### Table of lattice parameter c and elastic constant C13 for crystals with the hcp structure

This table lists the lattice parameter c and elastic constant C13 of 15 crystals with the hcp structure, calculated with PET-OMAD-S in UPET.

| crystal | c (Å) | C13 (GPa) |
|---|---|---|
| Hf | 4.9872 | 61.5 |
| Ru | 4.2442 | 194.7 |
| Ag | 4.7196 | 80.7 |
| Y | 5.5825 | 23.1 |
| Zr | 5.1105 | 64.9 |
| Pd | 4.5589 | 141.1 |
| Li | 4.9704 | 6.3 |
| Lu | 5.4471 | 22.3 |
| Sr | 6.8535 | 4.1 |
| Al | 4.7134 | 53.2 |
| Tc | 4.3606 | 191.3 |
| Os | 4.3062 | 191.1 |
| Mg | 5.1524 | 18.9 |
| Re | 4.4420 | 237.7 |
| Ta | 4.9085 | 174.0 |

The elastic constant C13 ranges from 4.1 GPa for Sr up to 237.7 GPa for Re. The lattice parameter c and the elastic constant C13 mostly move in opposite directions, so a larger lattice parameter c usually means a lower elastic constant C13. Compare Y with Li. Although the lattice parameter c of Y is larger (5.5825 Å against 4.9704 Å), its elastic constant C13 is higher, at 23.1 GPa against 6.3 GPa.